## Density and band gap of crystals that contain gallium

The table lists density and band gap for 9 crystals that contain gallium. All values were calculated with LDA in GPAW 26.7.0.

| crystal | structure | density (g/cm³) | band gap (eV) |
|---|---|---|---|
| AlGaTeSe | P3m1 | 4.8 | 0.61 |
| Al2GaBiAs2 | I-4m2 | 5.3 | 0.33 |
| GaInAg2Te4 | Fmm2 | 6.3 | 0.00 |
| ZrHfGa | Ima2 | 9.9 | 0.00 |
| Ga3SbN2 | P3m1 | 6.2 | 0.00 |
| GaIn5N6 | P3m1 | 7.0 | 0.00 |
| ScGaO3 | R3m | 4.8 | 2.23 |
| GaCuSe2 | Pmn2_1 | 5.7 | 0.00 |
| GaInSe3 | P6_3/mmc | 5.8 | 0.00 |

As a rule, the density is lower in crystals whose band gap is larger.